The table below lists the estimated Vickers hardness, lattice parameter c and elastic constant C44 of 6 crystals of space group I-4, all calculated with SevenNet-l3i5+D3(BJ) in SevenNet.

| crystal | estimated Vickers hardness (GPa) | c (Å) | C44 (GPa) |
|---|---|---|---|
| GaIn4N5 | 8.0 | 4.92 | 81 |
| Al4GaP5 | 6.3 | 5.45 | 58 |
| Al4GaAsP4 | 5.9 | 5.49 | 55 |
| Al4GaAs4P | 4.7 | 5.62 | 43 |
| GaIn4P5 | 5.3 | 5.80 | 41 |
| GaIn4Sb5 | 1.9 | 6.45 | 16 |

Crystals with a higher elastic constant C44 mostly show a higher estimated Vickers hardness too, even if a few do not follow this pattern. One exception is Al4GaAs4P: its elastic constant C44 of 43 GPa is higher than that of GaIn4P5 (41 GPa), but its estimated Vickers hardness, 4.7 GPa, is lower than the 5.3 GPa of GaIn4P5. In this set, no crystal exceeds GaIn4N5 in estimated Vickers hardness (8.0 GPa), and none falls below GaIn4Sb5 (1.9 GPa).